# Calculated distance to the site's neighbours, gap between filled and empty levels and change in volume per atom: sulfur-doped crystals

For each of 10 sulfur-doped crystals, the table gives distance to the site's neighbours, gap between filled and empty levels and change in volume per atom. These are HSE06 results obtained with the unnamed code.

```
crystal      crystal structure                     defect  mean distance to neighbours (Å)  gap between filled and empty levels (eV)  change in volume (%)
InSb                  wurtzite  S-doped, cell of 36 atoms                           2.6995                                       0.0                -0.752
Ga2In5As5P2                R3m  S-doped, cell of 42 atoms                           2.6071                                       0.0                 0.694
Ga4CdSb4Se                 R3m  S-doped, cell of 30 atoms                           2.5256                                       0.0                -0.815
TaBiO4                     P-1  S-doped, cell of 24 atoms                           2.4592                                       3.6                 4.054
KNbO3                     P4mm  S-doped, cell of 40 atoms                           2.3332                                       2.1                 4.159
MgCu2SiSe4              Pmn2_1  S-doped, cell of 32 atoms                           2.3235                                       2.2                -1.013
Ta2VO6                P4_2/mnm  S-doped, cell of 36 atoms                           2.3172                                       1.4                 2.845
ZnGeO3                    Pnma  S-doped, cell of 40 atoms                           2.2375                                       3.2                 3.722
NbAlO4                    C2/m  S-doped, cell of 48 atoms                           2.1945                                       4.1                 2.515
CaV2O6                    C2/m  S-doped, cell of 54 atoms                           2.0440                                       3.4                 0.059
```

The 6 crystals that contain oxygen have a mean gap between filled and empty levels of 3.0 eV, the others one of 0.6 eV. Crystals with a larger gap between filled and empty levels mostly have a smaller distance to the site's neighbours. One exception: S-doped TaBiO4, with gap between filled and empty levels 3.6 eV, has a distance to the site's neighbours of 2.4592 Å, while S-doped Ta2VO6, with gap between filled and empty levels 1.4 eV, has 2.3172 Å. So S-doped TaBiO4 has the larger gap between filled and empty levels but its distance to the site's neighbours is larger.